### Crystals that contain gallium: minimum direct gaps

What follows is a table of 16 crystals that contain gallium. The minimum direct gaps in it were calculated at the TASK level with GPAW. Before these calculations, the structures had been relaxed with a different method, PBE. Keep in mind that the mean atomic mass comes from the formula, not from the calculations.

| crystal | minimum direct gap (eV) | mean atomic mass (u) |
|---|---|---|
| GaAl3N4 (P3m1) | 4.609 | 25.84 |
| GaAlN2 (R3m) | 3.812 | 31.18 |
| GaN (rock salt) | 3.318 | 41.87 |
| GaN (zinc blende) | 2.658 | 41.87 |
| Ga4P3F3 (C2) | 1.907 | 42.88 |
| YGa2InO6 (R3) | 3.884 | 43.92 |
| GaInO3 (Cm) | 2.578 | 46.51 |
| AlGa2In2N5 (C222_1) | 1.509 | 46.61 |
| AlGaIn2N4 (Pm) | 1.722 | 47.80 |
| GaInN2 (R3m) | 0.854 | 53.14 |
| Ga4As3F3 (C2) | 0.782 | 56.07 |
| GaAlAs2 (R3m) | 1.712 | 61.64 |
| GaAs (zinc blende) | 1.215 | 72.32 |
| Ga3SbAs2 (Cm) | 0.218 | 80.13 |
| GaInSbP (Pmm2) | 0.341 | 84.32 |
| GaInTe2 (I222) | 0.586 | 109.94 |

As a rough rule, crystals with a larger minimum direct gap here tend to have a lower mean atomic mass, though not in every case. Compare YGa2InO6 with GaN (zinc blende). Although YGa2InO6 has the larger minimum direct gap, 3.884 eV against 2.658 eV, its mean atomic mass of 43.92 u is higher than that of GaN (zinc blende), 41.87 u.